### Data for point defects in crystals that contain arsenic: distance to the site's neighbours, substitution energy and change in volume per atom

The following table contains calculated values of the distance to the site's neighbours, substitution energy and change in volume per atom for 11 point defects in crystals that contain arsenic. The calculations were carried out in UPET with PET-OMat-S.

| crystal | crystal structure | defect | mean distance to neighbours (Å) | substitution energy (eV) | change in volume (%) |
|---|---|---|---|---|---|
| Rb2Ca2SbAs | P4mm | Sr-doped, +1.5% biaxial strain in the (001) plane, cell of 24 atoms | 4.057 | 0.36 | −1.65 |
| AlGa5Sb3As3 | R3 | Pb-doped, cell of 24 atoms | 2.871 | 1.16 | 3.16 |
| LiFeAs | P4/nmm | In-doped, cell of 24 atoms | 2.803 | 1.49 | 3.23 |
| CdSnAs2 | I-42d | Pb-doped, cell of 32 atoms | 2.755 | 0.61 | 0.67 |
| GaInAsP | P3m1 | Pb-doped, cell of 32 atoms | 2.703 | 1.04 | 1.07 |
| GaAs | wurtzite | Bi-doped, cell of 48 atoms | 2.691 | 1.16 | 1.56 |
| InHgAsSe | R3m | Cd-doped, cell of 28 atoms | 2.668 | 0.59 | −0.21 |
| Na2Re2AsP | P4mm | Te-doped, +3% biaxial strain in the (001) plane, cell of 24 atoms | 2.667 | 1.29 | 2.13 |
| CdGeAs2 | I-42d | Si-doped, cell of 32 atoms | 2.492 | 0.87 | −0.52 |
| CuGe2As3 | Cc | Si-doped, cell of 36 atoms | 2.426 | −0.02 | −0.66 |
| AlGa3As2N2 | P3m1 | Sn-doped, cell of 32 atoms | 2.152 | 1.87 | 2.66 |

The smallest change in volume per atom is obtained for Sr-doped Rb2Ca2SbAs, with −1.65 %, and the largest for In-doped LiFeAs, with 3.23 %. For most entries, a higher substitution energy is accompanied by a larger change in volume per atom. This does not hold for Te-doped Na2Re2AsP and Pb-doped AlGa5Sb3As3. The substitution energy of Te-doped Na2Re2AsP is higher (1.29 eV against 1.16 eV), but its change in volume per atom is smaller (2.13 % against 3.16 %).

For the defect energies, neutral defects were assumed, and atoms were taken as exchanged with the pure elements.